Computed layer spacing, band gap and mean nearest-neighbour distance for a set of sheets that contain antimony

Listed below are 11 sheets that contain antimony together with their layer spacing, band gap and mean nearest-neighbour distance, as calculated with rev-vdW-DF2 in VASP 6.6.1.

| crystal | form | layer spacing (Å) | band gap (eV) | mean nearest-neighbour distance (Å) |
|---|---|---|---|---|
| Ge2BiSbSe5 | turned 180°, Se over Sb | 16.320 | 0.35 | 2.825 |
| Ge2Sb2S5 | parallel, S over Sb | 15.692 | 0.55 | 2.687 |
| GeBiSbSe4 | turned 180°, Se over Se | 14.120 | 0.00 | 2.805 |
| GeSb2Se4 | turned 180°, Se over Sb | 13.262 | 0.00 | 2.787 |
| BiSbTe2S | 2 layers | 9.927 | 0.38 | 2.904 |
| BiSb3Se6 | 2 layers | 9.575 | 0.31 | 2.839 |
| Sb2S3 | 3 layers | 9.174 | 0.40 | 2.723 |
| Cr2SbIBr2 | 2 layers | 7.840 | 0.00 | 2.592 |
| Ni2SbPS6 | 2 layers | 6.268 | 0.00 | 2.224 |
| VSbS4 | 2 layers | 5.766 | 0.00 | 2.388 |
| BSb | parallel, Sb over Sb | 4.476 | 0.00 | 2.162 |

Of the crystals in the table, BiSbTe2S has the largest mean nearest-neighbour distance, at 2.904 Å, and BSb the smallest, at 2.162 Å. Crystals with a larger layer spacing mostly show a larger mean nearest-neighbour distance too, even if a few do not follow this pattern. Compare Ge2Sb2S5 with BiSb3Se6. Although Ge2Sb2S5 has the larger layer spacing (15.692 Å versus 9.575 Å), its mean nearest-neighbour distance of 2.687 Å is smaller than that of BiSb3Se6, which is 2.839 Å.